# Crystals that contain hafnium, computed minimum direct gap, effective hole mass and mean nearest-neighbour distance

This table holds calculated minimum direct gap, effective hole mass and mean nearest-neighbour distance for 8 crystals that contain hafnium. The calculations used PBE as implemented in SIESTA. The column of mean atomic mass comes from the chemical formula alone.

```
crystal,structure,mean atomic mass (u),minimum direct gap (eV),hole mass (mₑ),mean nearest-neighbour distance (Å)
K2MgHfO4,C2/m,43.12,3.82,2.063,2.27
ZrHfO4,P-42_1m,55.62,3.62,2.027,2.10
ZrHf2TiO8,Cmm2,52.01,2.46,2.005,2.03
HfO2,rutile,70.16,3.80,1.957,2.10
HfGeO4,P-42_1m,52.52,1.91,1.895,1.97
HfSnO4,P2_1/c,60.20,1.98,1.790,2.10
HfSnO4,P-42_1m,60.20,1.96,1.765,2.10
Sr2HfSnO6,Fm-3m,56.84,3.52,1.237,2.24
```

Range of the minimum direct gap: from 1.91 eV for HfGeO4 to 3.82 eV for K2MgHfO4. A larger minimum direct gap mostly goes with a larger mean nearest-neighbour distance in this table. ZrHf2TiO8 has a larger minimum direct gap than HfSnO4 (P-42_1m) (2.46 eV against 1.96 eV). Its mean nearest-neighbour distance is nevertheless smaller: 2.03 Å against 2.10 Å.